For 15 point defects in crystals that contain tungsten, the following table gives the distance to the site's neighbours, substitution energy and change in volume per atom as calculated with PET-OMat-S in UPET.

```
crystal    crystal structure                                                                 defect  mean distance to neighbours (Å)  substitution energy (eV)  change in volume (%)
W2MoSi6                 Fmmm                                             Cr-doped, cell of 27 atoms                            2.584                       0.1                -1.212
W3MoSi8                 Pmmm                                             Ni-doped, cell of 24 atoms                            2.603                       1.3                -0.210
WSiGe                   I4mm                                             Zn-doped, cell of 27 atoms                            2.689                       0.4                -0.120
CrW2MoN4                  Cm                                              C-doped, cell of 24 atoms                            2.120                       0.3                 0.120
TiTa2WSi4               Pmm2                                             Sc-doped, cell of 32 atoms                            2.850                      -0.2                 0.202
W                        bcc                                             Nb-doped, cell of 32 atoms                            2.778                      -0.3                 0.344
TiWC2                   R-3m                                              B-doped, cell of 52 atoms                            2.186                       0.0                 0.349
W3MoN4                    Cm                                              B-doped, cell of 24 atoms                            2.207                      -0.9                 0.724
WSi2                  I4/mmm                                             Nb-doped, cell of 48 atoms                            2.694                       2.1                 1.297
WMoN2                   P3m1                                             In-doped, cell of 32 atoms                            2.289                       3.8                 1.327
ZrWN2                  P-6m2                                             Bi-doped, cell of 32 atoms                            2.312                       7.8                 2.584
TaWMoN3                   R3  Bi-doped, +0.75% biaxial strain in the (0001) plane, cell of 24 atoms                            2.452                       4.7                 3.055
WMo3N4                 P-3m1                                             Bi-doped, cell of 32 atoms                            2.444                       5.5                 3.796
Mg2WB6                P6/mmm                                             Pb-doped, cell of 36 atoms                            2.691                       3.7                 4.352
Cr2WP3                 P-6m2                                             Pb-doped, cell of 24 atoms                            2.631                       6.0                 7.257
```

On the whole, crystals with a larger change in volume per atom also have a higher substitution energy, though not every pair follows this. Not every crystal fits, though. B-doped W3MoN4 has a larger change in volume per atom than Ni-doped W3MoSi8 (0.724 % against -0.210 %), yet a lower substitution energy (-0.9 eV against 1.3 eV). Of all the crystals in the table, Pb-doped Cr2WP3 has the largest change in volume per atom at 7.257 %, while Cr-doped W2MoSi6 has the smallest change in volume per atom at -1.212 %. On average, the change in volume per atom is -0.009 % for the 5 crystals that contain silicon and 2.391 % for the rest.

The defect energies are for neutral defects, with atoms exchanged with the pure elements.